r2SCAN calculations performed in the unnamed code provide the densities of states at the Fermi level of the 8 crystals of three elements collected here. Prior to these calculations, all structures were relaxed with PBEsol. The mean atomic mass listed in the table is obtained from the formula and does not depend on the calculations.

```json
[
  {"crystal": "TlIr2Pb2", "structure": "P-3m1", "mean atomic mass (u)": 200.64, "DOS at the Fermi level (states/eV per atom)": 0.32},
  {"crystal": "AgAuHg2", "structure": "Pmm2", "mean atomic mass (u)": 176.50, "DOS at the Fermi level (states/eV per atom)": 0.32},
  {"crystal": "WSiC2", "structure": "P3m1", "mean atomic mass (u)": 58.99, "DOS at the Fermi level (states/eV per atom)": 0.25},
  {"crystal": "CoIr3Sn4", "structure": "R3", "mean atomic mass (u)": 138.80, "DOS at the Fermi level (states/eV per atom)": 0.18},
  {"crystal": "Nb2CS", "structure": "Imm2", "mean atomic mass (u)": 57.47, "DOS at the Fermi level (states/eV per atom)": 0.15},
  {"crystal": "ZnGe2H6", "structure": "I4/mmm", "mean atomic mass (u)": 24.08, "DOS at the Fermi level (states/eV per atom)": 0.11},
  {"crystal": "ZnSn2H6", "structure": "I4/mmm", "mean atomic mass (u)": 34.32, "DOS at the Fermi level (states/eV per atom)": 0.11},
  {"crystal": "SiGe2Sn", "structure": "P3m1", "mean atomic mass (u)": 73.01, "DOS at the Fermi level (states/eV per atom)": 0.02}
]
```

A higher density of states at the Fermi level is, for most entries, accompanied by a higher mean atomic mass. The trend does not hold for Nb2CS and SiGe2Sn. Although the density of states at the Fermi level of Nb2CS, 0.15 states/eV per atom, is higher than that of SiGe2Sn, 0.02 states/eV per atom, the mean atomic mass of Nb2CS (57.47 u) is lower than that of SiGe2Sn (73.01 u).